## Results for carbon vacancies: calculated defect formation energy and density of states near the Fermi level

The 9 carbon vacancies considered here were each calculated with PBEsol, using Quantum ESPRESSO 7.5, and their defect formation energy and density of states near the Fermi level are collected in the table.

```
crystal    crystal structure                                                              defect  defect formation energy (eV)  DOS within 0.4 eV of the Fermi level (states/eV per atom)
ZrTa4C5                 I4/m                 C vacancy (next to 4 Ta and 2 Zr), cell of 29 atoms                          0.61                                                       0.33
Hf2CN                   R-3m                                         C vacancy, cell of 31 atoms                          1.72                                                       0.24
Nb2PC               P6_3/mmc                                         C vacancy, cell of 31 atoms                          1.33                                                       0.32
Zr2Hf2C3N               R-3m                 C vacancy (next to 3 Hf and 3 Zr), cell of 31 atoms                          1.85                                                       0.22
Si2Ge5C                 P3m1                                         C vacancy, cell of 31 atoms                         −1.17                                                       0.15
Zr3MoC4                 R-3m                          C vacancy (next to 6 Zr), cell of 31 atoms                          1.09                                                       0.29
Zr4Al2CO               P-3m1                                         C vacancy, cell of 31 atoms                          2.98                                                       0.55
Si5C3                     Pm                           C vacancy (site 2 of 3), cell of 31 atoms                          0.24                                                       0.15
HfC                   I4/mmm  C vacancy, +1% biaxial strain in the (001) plane, cell of 31 atoms                         −0.66                                                       0.19
```

The defect formation energy ranges from −1.17 eV for the C vacancy in Si2Ge5C to 2.98 eV for the C vacancy in Zr4Al2CO. On the whole, a higher density of states near the Fermi level is accompanied by a higher defect formation energy. An exception is the C vacancy in ZrTa4C5. Its density of states near the Fermi level (0.33 states/eV per atom) is higher than that of the C vacancy in Zr2Hf2C3N (0.22 states/eV per atom), yet its defect formation energy, 0.61 eV, is lower than the 1.85 eV of the C vacancy in Zr2Hf2C3N. The mean defect formation energy is 1.63 eV for the 4 entries that contain zirconium and 0.29 eV for all other entries. The defects are neutral, and their energies refer to atoms exchanged with the pure elements.